## Crystals of three elements: minimum direct gaps

Calculations with G0W0@PBEsol in VASP were carried out for 21 crystals of three elements. The table gives the resulting minimum direct gaps. The crystal structures were relaxed beforehand with LDA. The column for mean atomic mass requires no calculation of the kind described above. It is determined by the formula.

```
crystal                    mean atomic mass (u)  minimum direct gap (eV)
AlCuO2 (P6_3/mmc)                          30.6                      3.1
Mg2CdO3 (P-3m1)                            34.8                      4.0
SnPbO3 (Amm2)                              74.8                      4.0
Mg2ZnO3 (P-3m1)                            27.0                      5.7
LiGaO2 (P4/mmm)                            27.2                      3.6
Sc3BN4 (P3m1)                              25.2                      3.3
CuScO2 (P6_3/mmc)                          35.1                      3.5
Cs2ICl (R-3m)                             107.0                      6.4
Y3InN4 (Cmmm)                              54.7                      1.5
BaZrO3 (cubic perovskite)                  55.3                      5.0
MgHgS2 (R3m)                               72.3                      1.6
PbClF (half-Heusler)                       87.2                      5.8
LaAlO3 (R-3c)                              42.8                      5.8
ZrHfO4 (Pmmn)                              55.6                      6.0
K2ICl (R-3m)                               60.1                      6.2
GaAlP2 (P-4m2)                             39.7                      2.2
HfTiO4 (I-4m2)                             48.4                      4.4
BaTiO3 (cubic perovskite)                  46.6                      3.4
GaCuO2 (P6_3/mmc)                          41.3                      3.0
AlGaO3 (R3c)                               28.9                      6.6
NaBiO3 (R3c)                               56.0                      1.4
```

AlGaO3 shows the largest minimum direct gap, 6.6 eV, whereas NaBiO3 shows the smallest, 1.4 eV. The minimum direct gap and the mean atomic mass do not appear to be related in any clear way here.